### Results for films with (001) faces: density of states near the Fermi level and work function

The following table gives the density of states near the Fermi level and work function for 10 films with (001) faces. The values are results of PBE calculations run in Quantum ESPRESSO. The underlying structures are those obtained from an earlier relaxation with PBEsol.

| crystal | crystal structure | film | DOS within 0.2 eV of the Fermi level (states/eV per atom) | work function (eV) |
|---|---|---|---|---|
| ZrNb(001) | P2_1/m | 22.6 Å | 1.38 | 3.389 |
| IrO2(001) | rutile | 4.7 Å | 1.06 | 4.745 |
| Fe(001) | fcc | 6.8 Å | 0.97 | 4.827 |
| Mo(001) | bcc | 9.4 Å | 0.95 | 3.898 |
| WSiGe(001) | – | 12 Å, Ge at the surface | 0.63 | 4.337 |
| IrSi(001) | Pnma | 9.4 Å | 0.51 | 4.745 |
| AlMoB(001) | Cmcm | 7.7 Å | 0.50 | 4.373 |
| TaC(001) | rock salt | 6.7 Å | 0.33 | 3.484 |
| Ag(001) | fcc | 10.1 Å | 0.25 | 4.209 |
| YBi(001) | rock salt | 15.6 Å | 0.13 | 4.014 |

Knowledge of the work function of a crystal in this table gives little indication of its density of states near the Fermi level.